What follows are the calculated mean nearest-neighbour distance and surface energy of 10 films that contain platinum. The method was PET-MAD-S 1.6, and the program was UPET 0.3.1.

| crystal | crystal structure | film | mean nearest-neighbour distance (Å) | surface energy (J/m²) |
|---|---|---|---|---|
| PtRu2(001) | Immm | 16.3 Å | 2.6340 | 3.219 |
| PtIr(10-10) | R-3m | 6.3 Å | 2.6410 | 2.199 |
| Al3Pt2(10-10) | P-3m1 | 3.6 Å | 2.4504 | 2.057 |
| PtIrSi2(010) | P2_1/m | 3.6 Å | 2.3587 | 1.474 |
| Al4CuPt(110) | Cmme | 6.6 Å | 2.4524 | 1.296 |
| ZrPtGe2(010) | Pmn2_1 | 6.2 Å | 2.5898 | 1.196 |
| Sc2Pt(001) | Pnma | 4.1 Å | 2.5349 | 1.194 |
| Y2PdPtBi2(11-20) | R3m | 9.4 Å | 2.7991 | 1.136 |
| PdPtSiGe(001) | P2_1/m | 18.2 Å | 2.4455 | 1.001 |
| PtSn4(001) | Ccce | 6.5 Å | 2.6372 | 0.620 |

Of all the crystals here, Y2PdPtBi2(11-20) has the largest mean nearest-neighbour distance, at 2.7991 Å. PtIrSi2(010) has the smallest, at 2.3587 Å. Sorting the crystals by mean nearest-neighbour distance does not sort them by surface energy in any recognisable way. The mean nearest-neighbour distance of PtIr(10-10) is 2.6410 Å, and that of PtSn4(001) is 2.6372 Å. These are nearly the same. The surface energy, 2.199 J/m² against 0.620 J/m², is clearly not.